## Computed density and mean nearest-neighbour distance for crystals that contain oxygen

Calculations with PET-OMat-S+D3(BJ) in UPET provided the density and mean nearest-neighbour distance of 19 crystals that contain oxygen, which are listed in the table below. The column with the mean atomic mass is derived from the formula and not from any calculation.

| crystal | mean atomic mass (u) | density (g/cm³) | mean nearest-neighbour distance (Å) |
|---|---|---|---|
| Gd2O3 (P6/mmm) | 72.50 | 6.168 | 2.331 |
| CdSnO2 (P4mm) | 65.78 | 6.588 | 2.214 |
| CdO (zinc blende) | 64.20 | 6.382 | 2.214 |
| La3NbO7 (Cmcm) | 56.51 | 6.287 | 2.169 |
| Ba3ZrTi2O9 (Cmmm) | 49.53 | 6.070 | 2.165 |
| PbO2 (Pbcn) | 79.73 | 9.419 | 2.160 |
| Ba2SrTi3O9 (P4mm) | 43.32 | 5.654 | 2.089 |
| TiO2 (fluorite) | 26.62 | 4.779 | 2.081 |
| ZrHfO4 (P2/c) | 55.62 | 6.514 | 2.061 |
| CaSb2O6 (P-31m) | 42.18 | 5.191 | 2.055 |
| ZnSnO3 (R-3) | 46.42 | 6.604 | 2.046 |
| Cs2Li2SiO4 (P-1) | 41.31 | 4.304 | 2.002 |
| ZrTiO4 (I4_1md) | 33.85 | 4.813 | 1.976 |
| Ca2Mn3O8 (C2/m) | 28.69 | 4.042 | 1.962 |
| AlOF (Pmmn) | 20.66 | 3.374 | 1.853 |
| Ge2N2O (Cmc2_1) | 37.85 | 4.556 | 1.801 |
| VOF3 (Pnc2) | 24.79 | 3.010 | 1.792 |
| SiO2 (I-4m2) | 20.03 | 1.567 | 1.625 |
| ScHO2 (Pmn2_1) | 19.49 | 3.417 | 1.430 |

The highest density in the table belongs to PbO2 (9.419 g/cm³), the lowest to SiO2 (1.567 g/cm³). For most pairs of crystals, the one with the higher mean atomic mass also has the higher density. One counterexample is Gd2O3, whose mean atomic mass of 72.50 u is higher than that of ZnSnO3 (46.42 u). Its density of 6.168 g/cm³ is nevertheless lower than the 6.604 g/cm³ found for ZnSnO3. Density equals mean atomic mass over volume per atom, so the larger volume per atom of Gd2O3, 19.52 Å³ against 11.67 Å³ for ZnSnO3, makes it the less dense crystal despite its heavier atoms.